### Gap between filled and empty levels, distance to the site's neighbours and change in volume per atom of point defects in crystals that contain strontium

The table gives the gap between filled and empty levels, distance to the site's neighbours and change in volume per atom calculated for 6 point defects in crystals that contain strontium. The calculations were performed with the unnamed code at the r2SCAN+D3(BJ)-ATM level.

| crystal | crystal structure | defect | gap between filled and empty levels (eV) | mean distance to neighbours (Å) | change in volume (%) |
|---|---|---|---|---|---|
| Sr2TaAlO6 | Fm-3m | 16.7% S | 4.0 | 2.5311 | 28.35 |
| SrB2C2 | I4/mcm | Ga-doped, cell of 40 atoms | 0.2 | 1.8398 | 3.12 |
| SrSiO3 | cubic perovskite | Ba-doped, cell of 40 atoms | 3.7 | 2.6372 | 1.43 |
| SrTiO3 | cubic perovskite | N-doped, cell of 40 atoms | 0.0 | 1.9659 | 0.57 |
| Sr3SiO | Imma | Ge-doped, cell of 40 atoms | 0.4 | 3.5611 | 0.06 |
| Sr3V2O8 | R-3m | Na-doped, cell of 26 atoms | 0.0 | 2.7183 | -0.69 |

On the whole, crystals with a larger change in volume per atom are found to have a larger gap between filled and empty levels. A deviation is observed for Ga-doped SrB2C2 compared with Ba-doped SrSiO3. Its change in volume per atom is larger (3.12 % against 1.43 %), but its gap between filled and empty levels (0.2 eV) is smaller than that of Ba-doped SrSiO3 (3.7 eV).